Density and shear modulus in crystals that contain arsenic

Values of density and shear modulus are given for 8 crystals that contain arsenic. All were obtained from rev-vdW-DF2 calculations performed with CP2K.

| crystal | structure | density (g/cm³) | shear modulus (GPa) |
|---|---|---|---|
| TaAs | I4_1md | 12.1 | 90 |
| RuSbAs | Pmn2_1 | 8.3 | 87 |
| WAs2 | I4/mcm | 10.8 | 71 |
| CaYAsS | P4/mmm | 4.1 | 50 |
| GaAs | zinc blende | 5.0 | 38 |
| In3AsP2 | I-4m2 | 4.9 | 27 |
| InAs | zinc blende | 5.3 | 24 |
| As2SeS2 | Cm | 4.4 | 22 |

In general, the density is higher where the shear modulus is higher. Although CaYAsS has a higher shear modulus than InAs (50 GPa and 24 GPa), its density of 4.1 g/cm³ is lower than the 5.3 g/cm³ of InAs.